This table covers 12 crystals of space group R-3m that contain ruthenium. The elastic constant C12, longitudinal speed of sound and mean nearest-neighbour distance shown for each were calculated with PET-OMat-S, with UPET as the code.

```
crystal      C12 (GPa)  longitudinal speed of sound (km/s)  mean nearest-neighbour distance (Å)
Al4CoNiRu2         114                                6.85                               2.5246
RuMoN2             330                                6.75                               2.1540
Nb2Ru3N5           226                                6.43                               2.1338
TiNb3Al4Ru8        148                                6.40                               2.6488
Ru4Mo3             203                                6.02                               2.7285
CoNi2Ru            159                                6.01                               2.5060
Ni3Ru              160                                6.00                               2.5082
Ir3Ru4             184                                5.95                               2.6909
Zr2NiRuSi2         110                                5.49                               2.5183
Li4NiRu3O8          81                                5.40                               2.0799
Ni2PtRu            165                                5.26                               2.5749
Li3PdRu3O8         115                                4.72                               2.0824
```

The elastic constant C12 does not follow the mean nearest-neighbour distance in any obvious way here. The mean nearest-neighbour distance barely differs between RuMoN2 (2.1540 Å) and Nb2Ru3N5 (2.1338 Å), yet the elastic constant C12 is 330 GPa for the first and 226 GPa for the second.